**Crystals of space group C2/m, calculated formation energy and bulk modulus**

The table below gives the formation energy and bulk modulus of 8 crystals of space group C2/m, which I calculated with SevenNet-0 in SevenNet.

```
crystal      formation energy (eV/atom)  bulk modulus (GPa)
La8TeSe2SO8                     −3.0995                  79
GeO2                            −1.6271                 164
Hf9Ta3In10                      −0.0642                 112
Ni4Pd                            0.0573                 216
Co2NiPdPt2                      −0.0509                 212
LiInO                           −1.1349                  52
Pb6S5O                          −0.5716                  38
Ni2PtRh2Ru                       0.0414                 257
```

- On the whole, the formation energy rises with the bulk modulus, though not for every pair.
- La8TeSe2SO8 and Pb6S5O go against this: La8TeSe2SO8 has the higher bulk modulus of the two (79 GPa against 38 GPa), yet its formation energy is lower (−3.0995 eV/atom against −0.5716 eV/atom).
- I find a mean formation energy of −1.6083 eV/atom for the 4 crystals that contain oxygen and of −0.0041 eV/atom for the remainder.
- Of all entries, Ni4Pd shows the highest formation energy (0.0573 eV/atom) and La8TeSe2SO8 the lowest (−3.0995 eV/atom).